Crystals of space group P-4: calculated elastic constant C44, longitudinal speed of sound and mean nearest-neighbour distance

The table below summarises the elastic constant C44, longitudinal speed of sound and mean nearest-neighbour distance of 8 crystals of space group P-4. All values were obtained from PET-MAD-S 1.6 calculations performed in UPET 0.3.1.

```
crystal	C44 (GPa)	longitudinal speed of sound (km/s)	mean nearest-neighbour distance (Å)
AlGa3In4N8	114.33	6.530	1.993
TlCuSeS	32.13	3.680	2.403
Ta3VS10	24.37	3.579	2.209
Ta3VO10	44.66	4.319	1.792
InCuSeS	33.61	4.196	2.391
GaCuSeS	43.10	4.726	2.333
Y4AlGa3N8	81.44	6.462	2.036
Sc4AlGa3N8	85.13	7.565	1.982
```

A higher elastic constant C44 is, for the most part, accompanied by a higher longitudinal speed of sound. One exception is AlGa3In4N8 relative to Sc4AlGa3N8. The elastic constant C44 is 114.33 GPa for AlGa3In4N8 and 85.13 GPa for Sc4AlGa3N8, but the longitudinal speed of sound of AlGa3In4N8, 6.530 km/s, is lower than the 7.565 km/s of Sc4AlGa3N8.

Values of the elastic constant C44 range from 24.37 GPa for Ta3VS10 to 114.33 GPa for AlGa3In4N8. The 3 crystals that contain aluminium have a mean elastic constant C44 of 93.63 GPa, compared with 35.57 GPa for the remainder.